Calculated refractive index, band gap, static permittivity and volume per atom for crystals of space group I-4m2 that contain oxygen

We ran PBEsol calculations in VASP for 8 crystals of space group I-4m2 that contain oxygen, and the table gives their refractive index, band gap, static permittivity and volume per atom.

```
crystal	long-wavelength refractive index	band gap (eV)	static relative permittivity	volume per atom (Å³)
HfTiSi2O8	2.2	2.65	17	10.226
Li2ScInO4	2.1	2.95	25	10.491
TiGeO4	2.3	2.48	17	11.060
ScTaGe2O8	2.2	3.81	16	11.182
TaAlO4	2.1	2.28	16	11.479
MgZn2O3	2.1	1.37	8	11.846
NbGaO4	2.3	1.80	28	12.165
GeSnO4	2.0	1.25	14	12.173
```

Of all entries, ScTaGe2O8 has the largest band gap (3.81 eV) and GeSnO4 the smallest band gap (1.25 eV). In most pairs, the crystal with the larger band gap has the smaller volume per atom. Compare ScTaGe2O8 with HfTiSi2O8. With 3.81 eV, ScTaGe2O8 has a larger band gap than HfTiSi2O8 (2.65 eV), and still its volume per atom of 11.182 Å³ is larger than that of HfTiSi2O8, which is 10.226 Å³.